### Computed shear modulus and maximum zone-centre phonon frequency without LO shift for a set of crystals that contain platinum

The shear modulus and maximum zone-centre phonon frequency without LO shift in this table belong to 8 crystals that contain platinum and result from calculations with PET-OMAD-S in UPET.

| crystal | shear modulus (GPa) | max. phonon at Γ, no LO shift (cm⁻¹) |
|---|---|---|
| AgAu2Pt3 (Amm2) | 51.0 | 180.55 |
| ScPt2 (cubic Laves) | 88.5 | 273.71 |
| Mg2CdPt (P6_3/mmc) | 19.6 | 323.36 |
| Al8Cu3Pt (C222) | 31.9 | 331.15 |
| AlPtW6 (Pm-3) | 132.0 | 335.72 |
| TiPt6Si2 (P-62m) | 40.3 | 346.13 |
| Pt5S4 (P2_1/c) | 59.0 | 378.73 |
| PdPtSi (P-62m) | 55.9 | 381.41 |

The maximum zone-centre phonon frequency without LO shift ranges from 180.55 cm⁻¹ for AgAu2Pt3 up to 381.41 cm⁻¹ for PdPtSi. In this table the shear modulus does not follow the maximum zone-centre phonon frequency without LO shift in any clear way. Compare Al8Cu3Pt with AlPtW6. Their maximum zone-centre phonon frequencies without LO shift almost match, at 331.15 cm⁻¹ and 335.72 cm⁻¹, while their shear moduli differ clearly, at 31.9 GPa and 132.0 GPa.